Table of defect formation energy, maximum shift of a host atom and outward shift of the neighbours for point defects in crystals that contain tantalum

This table holds calculated values of the defect formation energy, maximum shift of a host atom and outward shift of the neighbours for 11 point defects in crystals that contain tantalum. All calculations used PET-OMat-S and were run in UPET.

```
crystal     crystal structure                                      defect  defect formation energy (eV)  max. shift of a host atom (Å)  mean outward shift of neighbours (Å)
Ti2TaNbRu4             P4/mmm         Nb-on-Ru antisite, cell of 32 atoms                        -0.060                          0.040                                 0.004
TaPbS2               P6_3/mmc                 S vacancy, cell of 31 atoms                         3.298                          1.670                                -0.075
TaAlCu2                P4/mmm                Al vacancy, cell of 31 atoms                         1.742                          0.079                                -0.069
Ta4CN                   P-3m1           C-on-N antisite, cell of 24 atoms                         0.424                          0.011                                -0.009
TiTaSiGe                 Pmm2  Si vacancy (8-fold site), cell of 31 atoms                         2.121                          0.321                                -0.067
LiTaO3                    R3c         Ta-on-Li antisite, cell of 40 atoms                         3.650                          0.136                                -0.015
Ta3W4                      R3   W vacancy (site 2 of 2), cell of 34 atoms                         3.945                          0.140                                -0.043
TiTaNbC3                 I4mm                Ta vacancy, cell of 29 atoms                         5.156                          0.094                                 0.048
Ta6SnPb                  Pm-3                Pb vacancy, cell of 31 atoms                         2.614                          0.138                                -0.132
TaWS4                       –   W-on-Ta antisite, sheet, cell of 36 atoms                         0.561                          0.036                                -0.031
TaNbC2                  P-6m2         Ta-on-Nb antisite, cell of 36 atoms                        -0.169                          0.013                                -0.012
```

In most cases, the crystal with the higher defect formation energy also has the larger maximum shift of a host atom. Against the tendency, the maximum shift of a host atom of the Ta vacancy in TiTaNbC3 is smaller than that of the Si vacancy in TiTaSiGe (0.094 Å against 0.321 Å), even though the Ta vacancy in TiTaNbC3 has the higher defect formation energy (5.156 eV against 2.121 eV). The largest maximum shift of a host atom belongs to the S vacancy in TaPbS2, at 1.670 Å. The smallest belongs to the C-on-N antisite in Ta4CN, at 0.011 Å. Only neutral defects are considered, and any atom added or removed is exchanged with its pure element.